I computed the shear modulus, Poisson's ratio and maximum zone-centre phonon frequency without LO shift for 8 crystals of space group Pm-3m that contain oxygen with MACE-MPA-0, using MACE, and collect the results in the following table.

| crystal | shear modulus (GPa) | Poisson's ratio | max. phonon at Γ, no LO shift (cm⁻¹) |
|---|---|---|---|
| NbO | 96 | 0.33 | 449.3 |
| Sc3AlO | 63 | 0.22 | 425.9 |
| SrEu3O4 | 60 | 0.22 | 283.0 |
| Ca3PbO | 40 | 0.20 | 250.3 |
| La3InO | 37 | 0.27 | 242.8 |
| Ca3GaO | 31 | 0.26 | 263.7 |
| SnPb3O | 17 | 0.38 | 85.0 |
| Ba3ZnO | 15 | 0.26 | 125.6 |

In most cases, the crystal with the higher shear modulus also has the higher maximum zone-centre phonon frequency without LO shift. The tendency does not hold for Ca3PbO and Ca3GaO: although the shear modulus of Ca3PbO (40 GPa) is higher than that of Ca3GaO (31 GPa), the maximum zone-centre phonon frequency without LO shift of Ca3PbO (250.3 cm⁻¹) is lower than that of Ca3GaO (263.7 cm⁻¹). In this table NbO has the highest maximum zone-centre phonon frequency without LO shift, 449.3 cm⁻¹, and SnPb3O the lowest, 85.0 cm⁻¹.